# Results for the volume per atom and band gap of crystals of space group P-3m1 that contain sulfur

Calculations with rev-vdW-DF2 in CP2K gave the volume per atom and band gap for 9 crystals of space group P-3m1 that contain sulfur, which are tabulated below.

```
crystal,volume per atom (Å³),band gap (eV)
ZrSeS,24.0,0.48
HfSeS,23.6,0.23
HfSn3S8,23.0,0.31
HfPtSe2S2,21.8,0.28
ZrHf2S6,21.7,0.80
TiSeS,20.5,0.00
Nb2SnS6,20.4,0.00
ZrTi2S6,19.8,0.00
TaWS4,18.8,0.00
```

The volume per atom tended to rise with the band gap. One deviation concerned ZrHf2S6 and HfSeS. Although ZrHf2S6 had the larger band gap, with 0.80 eV against 0.23 eV, its volume per atom (21.7 Å³) was smaller than that of HfSeS (23.6 Å³). Grouping the crystals showed a mean band gap of 0.41 eV for the 4 that contain hafnium, against 0.10 eV for all others. The band gap did not vary monotonically down the group in the series TiSeS 0.00 eV, ZrSeS 0.48 eV, HfSeS 0.23 eV.